The table below covers 11 films with (11-20) faces. Its columns give the minimum direct gap, electron affinity and ionisation energy. None of these values was measured. They come from rVV10 calculations in VASP. The geometry of each crystal was relaxed earlier, using PBEsol.

```
crystal           crystal structure                    film  minimum direct gap (eV)  electron affinity (eV)  ionisation energy (eV)
YAlInN3(11-20)                 P3m1                   9.7 Å                      0.5                    3.50                    3.97
In4BiSbP2(11-20)                  –  9 Å, Bi at the surface                      0.8                    3.92                    4.69
GaAuTeSe(11-20)                 R3m                   8.6 Å                      0.8                    4.38                    5.19
In2SbP(11-20)                     –  9 Å, Sb at the surface                      0.8                    4.09                    4.92
Li2SnN2(11-20)                P-3m1                   9.8 Å                      0.8                    3.79                    4.56
MgS2(11-20)                    R-3m                   9.8 Å                      1.3                    4.00                    5.11
CuCl(11-20)                wurtzite                   7.5 Å                      1.3                    4.09                    5.43
Zn3Hg2S5(11-20)                 R3m                   7.8 Å                      1.4                    4.51                    5.95
BaPbS2(11-20)                  R-3m                   8.7 Å                      2.0                    2.22                    4.09
RbLaS2(11-20)                  R-3m                   8.5 Å                      2.5                    1.99                    4.46
Al2O3(11-20)                    R3m                   9.1 Å                      3.4                    3.63                    6.85
```

The ionisation energy spans a range from 3.97 eV for YAlInN3(11-20) to 6.85 eV for Al2O3(11-20). In most cases a higher ionisation energy goes with a larger electron affinity. Take Al2O3(11-20) and In2SbP(11-20). The ionisation energy of Al2O3(11-20) is higher, 6.85 eV against 4.92 eV. But its electron affinity is smaller, 3.63 eV against 4.09 eV.